The following table gives the static permittivity and elastic constant C13 of 9 crystals of space group I-4m2, as calculated in VASP with PBEsol. Not all of these crystals are known to be makeable. Some exist only on paper, and calculations of this kind do not settle the question.

```
crystal,static relative permittivity,C13 (GPa)
MgZn2Te3,10.30,37.0
CsGaF4,6.09,12.2
TiSiO4,14.27,154.7
ZrHfSiGeO8,13.51,146.9
MgScS2I,18.91,47.7
Mg3TeSe2,7.58,38.5
HfGe2SnO8,13.80,137.0
ScNbSiGeO8,17.05,148.1
MgZn2SeS2,8.57,56.0
```

In most cases, a higher static permittivity goes together with a higher elastic constant C13. One exception: MgScS2I has a higher static permittivity than ZrHfSiGeO8 (18.91 against 13.51), while the elastic constant C13 of MgScS2I is lower (47.7 GPa against 146.9 GPa).